Calculated values, PBEsol in VASP: mean nearest-neighbour distance, surface energy, minimum direct gap and electron affinity for 6 films with (0001) faces, one row per crystal.

\begin{tabular}{lrrrrrr}
\hline
crystal & crystal structure & film & mean nearest-neighbour distance (Å) & surface energy (J/m²) & minimum direct gap (eV) & electron affinity (eV) \\
\hline
CO2(0001) & P3\_221 & 4.6 Å & 1.2933 & -0.73 & 5.580 & 3.86 \\
LiNbO3(0001) & R-3 & 18.9 Å & 1.9260 & 0.28 & 3.967 & 2.78 \\
GeO2(0001) & P3\_121 & 9.5 Å & 1.7432 & 0.65 & 3.586 & 4.75 \\
MgSnO3(0001) & R-3 & 4.7 Å & 1.9385 & 0.95 & 3.294 & 2.47 \\
Ga3NO3(0001) & P6\_3/m & 6.2 Å & 1.8004 & 1.11 & 1.665 & 4.66 \\
In2O3(0001) & R-3c & 4.9 Å & 2.0324 & 1.25 & 1.209 & 4.44 \\
\hline
\end{tabular}

Sorted by the minimum direct gap, the crystals stand in exactly the reverse order from their order by the surface energy. The minimum direct gap runs from 1.209 eV for In2O3(0001) up to 5.580 eV for CO2(0001).